### Maximum atomic spin moment and density of states near the Fermi level in films that contain tellurium

The maximum atomic spin moment and density of states near the Fermi level shown here were calculated for 8 films that contain tellurium with SIESTA 5.4.2 at the LDA level. Before these calculations, the structures were relaxed with PBEsol.

```
crystal           crystal structure                     film  max. spin moment of an atom (μB)  DOS within 0.2 eV of the Fermi level (states/eV per atom)
Fe3Te4S2(010)                     –    9 Å, S at the surface                               0.0                                                       0.69
Fe3Te4Se2(010)                    –   9 Å, Se at the surface                               1.5                                                       0.88
FeTe2(010)                        –   9 Å, Te at the surface                               1.6                                                       1.03
Fe2Pd3Te5(11-20)                  –  10 Å, Fe at the surface                               1.9                                                       0.82
Fe3TeSe2(10-10)                   –  10 Å, Te at the surface                               2.0                                                       1.22
CrFeTe2(11-20)                P-3m1                    4.0 Å                               3.0                                                       1.49
CrTe(10-10)               NiAs type                    7.0 Å                               3.7                                                       0.59
MnPdTe2(10-10)                P-3m1                   14.3 Å                               3.8                                                       0.54
```

The largest maximum atomic spin moment belongs to MnPdTe2(10-10) with 3.8 μB, the smallest maximum atomic spin moment to Fe3Te4S2(010) with 0.0 μB. Maximum atomic spin moment and density of states near the Fermi level do not appear to be linked in any clear way here.